## Comparing maximum shift of a host atom and outward shift of the neighbours across cadmium vacancies in crystals that contain selenium

Here we have calculated the maximum shift of a host atom and outward shift of the neighbours for 12 cadmium vacancies in crystals that contain selenium, using Stillinger-Weber as the method and LAMMPS as the program, and collected the results in a table.

```json
[
  {"crystal": "Zn3Cd4SeS6", "crystal structure": "R3m", "defect": "Cd vacancy (site 2 of 4), cell of 41 atoms", "max. shift of a host atom (Å)": 0.488, "mean outward shift of neighbours (Å)": -0.459},
  {"crystal": "Cd6SeS5", "crystal structure": "Cm", "defect": "Cd vacancy (site 4 of 6), cell of 23 atoms", "max. shift of a host atom (Å)": 0.352, "mean outward shift of neighbours (Å)": -0.140},
  {"crystal": "Zn6Cd2SeS7", "crystal structure": "P3m1", "defect": "Cd vacancy (next to 3 S and 1 Se), cell of 47 atoms", "max. shift of a host atom (Å)": 0.397, "mean outward shift of neighbours (Å)": -0.291},
  {"crystal": "Cd4Te3Se", "crystal structure": "R3m", "defect": "Cd vacancy (site 2 of 2), −3% biaxial strain in the (111) plane, cell of 31 atoms", "max. shift of a host atom (Å)": 0.517, "mean outward shift of neighbours (Å)": -0.379},
  {"crystal": "Cd3HgSe4", "crystal structure": "P-43m", "defect": "Cd vacancy, cell of 31 atoms", "max. shift of a host atom (Å)": 0.538, "mean outward shift of neighbours (Å)": -0.535},
  {"crystal": "Cd4Te2SeS", "crystal structure": "R3m", "defect": "Cd vacancy (next to 1 S and 3 Se), cell of 31 atoms", "max. shift of a host atom (Å)": 0.055, "mean outward shift of neighbours (Å)": 0.053},
  {"crystal": "Cd2SeS", "crystal structure": "P3m1", "defect": "Cd vacancy (next to 4 S), cell of 31 atoms", "max. shift of a host atom (Å)": 0.035, "mean outward shift of neighbours (Å)": 0.030},
  {"crystal": "Zn2CdSe3", "crystal structure": "P3m1", "defect": "Cd vacancy, cell of 23 atoms", "max. shift of a host atom (Å)": 0.414, "mean outward shift of neighbours (Å)": -0.281},
  {"crystal": "Cd5Se2S3", "crystal structure": "R3m", "defect": "Cd vacancy (site 1 of 5), cell of 29 atoms", "max. shift of a host atom (Å)": 0.040, "mean outward shift of neighbours (Å)": 0.025},
  {"crystal": "Cd3TeSeS", "crystal structure": "P3m1", "defect": "Cd vacancy (next to 3 S and 1 Se), cell of 23 atoms", "max. shift of a host atom (Å)": 0.090, "mean outward shift of neighbours (Å)": 0.070},
  {"crystal": "Cd2TeSe", "crystal structure": "C222", "defect": "Cd vacancy, −3.6% biaxial strain in the (110) plane, cell of 31 atoms", "max. shift of a host atom (Å)": 0.481, "mean outward shift of neighbours (Å)": -0.223},
  {"crystal": "Cd6TeSe2S3", "crystal structure": "Cm", "defect": "Cd vacancy (site 5 of 6), cell of 35 atoms", "max. shift of a host atom (Å)": 0.113, "mean outward shift of neighbours (Å)": 0.082}
]
```

Reading down the column, we find that the outward shift of the neighbours is largest for the Cd vacancy in Cd6TeSe2S3, at 0.082 Å, and smallest for the Cd vacancy in Cd3HgSe4, at -0.535 Å. In most cases, the crystal with the larger outward shift of the neighbours of a pair is also the one whose maximum shift of a host atom is smaller, so one property tends to fall as the other rises. Not every pair follows the trend, however. The Cd vacancy in Cd6TeSe2S3 has a larger outward shift of the neighbours than the Cd vacancy in Cd2SeS, with 0.082 Å compared with 0.030 Å, but its maximum shift of a host atom of 0.113 Å is larger than the 0.035 Å of the Cd vacancy in Cd2SeS. Likewise, the Cd vacancy in Cd3TeSeS and the Cd vacancy in Cd5Se2S3 do not follow the pattern. With 0.070 Å, the Cd vacancy in Cd3TeSeS has the larger outward shift of the neighbours, compared with 0.025 Å for the Cd vacancy in Cd5Se2S3, and yet the maximum shift of a host atom of the Cd vacancy in Cd3TeSeS, which is 0.090 Å, is larger than that of the Cd vacancy in Cd5Se2S3, which is 0.040 Å. If we separate the crystals that contain sulfur from the others, we find a mean outward shift of the neighbours of -0.079 Å for these 8 and -0.355 Å for the remaining ones.